Calculations with PW91 in SIESTA supplied the longitudinal speeds of sound shown for the 7 crystals of space group P3m1 in this table. Mean atomic masses are listed for reference. They follow from the formulas rather than from the calculations.

\begin{tabular}{lrr}
\hline
crystal & mean atomic mass (u) & longitudinal speed of sound (km/s) \\
\hline
GaAlN2 & 31.2 & 8.40 \\
GaAlSb2 & 85.1 & 4.25 \\
CdHgS2 & 94.3 & 3.78 \\
MgCdTe2 & 98.0 & 3.38 \\
CsRbZrF6 & 47.1 & 3.35 \\
HgCdSe2 & 117.7 & 3.32 \\
HgCdTe2 & 142.1 & 2.93 \\
\hline
\end{tabular}

The longitudinal speed of sound ranges from 2.93 km/s for HgCdTe2 to 8.40 km/s for GaAlN2. The longitudinal speed of sound and the mean atomic mass largely move against each other, and a lower mean atomic mass is found mostly among the crystals whose longitudinal speed of sound is higher. Not every pair follows it, however. For CdHgS2 the longitudinal speed of sound is 3.78 km/s and for CsRbZrF6 it is 3.35 km/s, so CdHgS2 has the higher longitudinal speed of sound, but its mean atomic mass of 94.3 u is higher than the 47.1 u found for CsRbZrF6. Although MgCdTe2 and CsRbZrF6 are almost equal in longitudinal speed of sound (3.38 km/s and 3.35 km/s), they differ markedly in mean atomic mass (98.0 u and 47.1 u).